# Films that contain gallium: ionisation energy, electron affinity and band gap

The table covers 9 films that contain gallium. Their ionisation energy, electron affinity and band gap were obtained from calculations with vdW-DF2 in SIESTA 5.4.2. Geometries were taken from a prior relaxation with PBEsol.

| crystal | crystal structure | film | ionisation energy (eV) | electron affinity (eV) | band gap (eV) |
|---|---|---|---|---|---|
| GaAgSe2(110) | I-42d | 4.2 Å | 6.19 | 4.00 | 2.2 |
| Ga2O3(100) | C2/m | 6.0 Å | 7.41 | 5.28 | 2.1 |
| GaInP2(110) | I-42d | 4.0 Å | 5.62 | 3.78 | 1.8 |
| InGaZnO4(11-20) | R3m | 6.6 Å | 6.63 | 4.98 | 1.7 |
| GaN(10-10) | wurtzite | 8.3 Å | 5.91 | 4.30 | 1.6 |
| GaInN2(010) | Cm | 6.7 Å | 5.73 | 4.84 | 0.9 |
| GaInSbAs(11-20) | R3m | 8.6 Å | 4.80 | 4.01 | 0.8 |
| AlGaInN3(11-20) | P3m1 | 4.9 Å | 5.38 | 4.60 | 0.8 |
| Al2Ga2InP5(11-20) | R3m | 5.9 Å | 5.59 | 4.89 | 0.7 |

A larger band gap mostly goes with a higher ionisation energy. GaInP2(110) has a larger band gap than GaN(10-10), 1.8 eV against 1.6 eV, but a lower ionisation energy, 5.62 eV against 5.91 eV. This runs against the trend. Of the entries, 6 contain indium. Their mean band gap is 1.1 eV, compared with 2.0 eV for the remainder.